**Calculated Fermi velocity and mean nearest-neighbour distance of crystals that contain niobium**

For 11 crystals that contain niobium, the Fermi velocity and mean nearest-neighbour distance were calculated with PBE, using the unnamed code, and are summarised in the table.

| crystal | mean Fermi velocity (×10⁵ m/s) | mean nearest-neighbour distance (Å) |
|---|---|---|
| Nb2CN (Imm2) | 3.39 | 2.234 |
| TiNbMo2 (Imm2) | 4.14 | 2.720 |
| Nb2CN (Pmm2) | 3.61 | 2.244 |
| TaNbN2 (P3m1) | 3.32 | 1.982 |
| NbS (NiAs type) | 2.86 | 2.547 |
| NbRh3 (Cu3Au type) | 5.09 | 2.752 |
| ZrNb2 (Fmmm) | 3.99 | 2.808 |
| TiNbN2 (P4/mmm) | 7.67 | 2.163 |
| NbSiC2 (P-4m2) | 3.43 | 1.974 |
| TiNbN2 (R-3m) | 7.07 | 2.147 |
| Nb2SiC (P4/mmm) | 5.64 | 2.419 |

For the crystals listed, the Fermi velocity shows no clear dependence on the mean nearest-neighbour distance. Of the crystals listed, ZrNb2 has the largest mean nearest-neighbour distance, at 2.808 Å, and NbSiC2 the smallest, at 1.974 Å.